I calculated the mean nearest-neighbour distance and density of 10 crystals of two elements with PBEsol, using GPAW 26.7.0, and the values are collected below. The mean atomic mass requires no calculation beyond the formula itself.

| crystal | mean nearest-neighbour distance (Å) | mean atomic mass (u) | density (g/cm³) |
|---|---|---|---|
| CuO (P6_3/mmc) | 1.85 | 40 | 5.309 |
| NiCu5 (P-6m2) | 2.50 | 63 | 9.268 |
| Al2Ru (P4/mmm) | 2.53 | 52 | 5.167 |
| CaNi2 (cubic Laves) | 2.65 | 52 | 5.900 |
| Ga3Au (Pm-3n) | 2.67 | 102 | 9.632 |
| TlF (rock salt) | 2.76 | 112 | 8.845 |
| GeSn3 (C2/m) | 2.80 | 107 | 7.209 |
| AgAu (P4/mmm) | 2.87 | 152 | 14.958 |
| Na3Ag2 (P4/mmm) | 3.07 | 57 | 3.931 |
| KCl (CsCl type) | 3.23 | 37 | 2.386 |

The density and the mean nearest-neighbour distance do not appear to be related in any clear way here. At the top of the range in mean nearest-neighbour distance is KCl with 3.23 Å, at the bottom CuO with 1.85 Å.